The table below lists the band gap and mean nearest-neighbour distance of 12 films that contain indium, as calculated with r2SCAN in the unnamed plane-wave code.

```
crystal,crystal structure,film,band gap (eV),mean nearest-neighbour distance (Å)
ScInO3(11-20),R3c,10.8 Å,2.6,2.05
YSc2InN4(100),I-4m2,9.3 Å,1.3,2.22
In2Bi2S3O(100),–,"12 Å, O at the surface",0.0,2.44
AlGaInAs3(10-10),–,"7 Å, As at the surface",1.3,2.46
InAgSe2(110),I-42d,8.8 Å,1.4,2.57
In2SbAs(110),I-42d,6.7 Å,0.5,2.68
In3Sb2As(010),Imm2,6.9 Å,0.6,2.73
InPt3(111),Cu3Au type,4.6 Å,0.0,2.76
Al3In2(111),–,"12 Å, In at the surface",0.0,2.83
In8Ag3Au(111),Pm-3m,11.4 Å,0.0,2.83
In3Ag2(110),–,"13 Å, Ag at the surface",0.0,2.91
InCd2Te3(001),–,"9 Å, Cd at the surface",0.0,3.01
```

In general, a larger band gap goes along with a smaller mean nearest-neighbour distance in these crystals, with some exceptions. A counterexample appears with In3Sb2As(010) and In2Bi2S3O(100): with 0.6 eV against 0.0 eV, In3Sb2As(010) has the larger band gap, and still its mean nearest-neighbour distance is larger, at 2.73 Å compared with 2.44 Å. Among all entries, InCd2Te3(001) shows the largest mean nearest-neighbour distance and ScInO3(11-20) the smallest mean nearest-neighbour distance, with values of 3.01 Å and 2.05 Å respectively.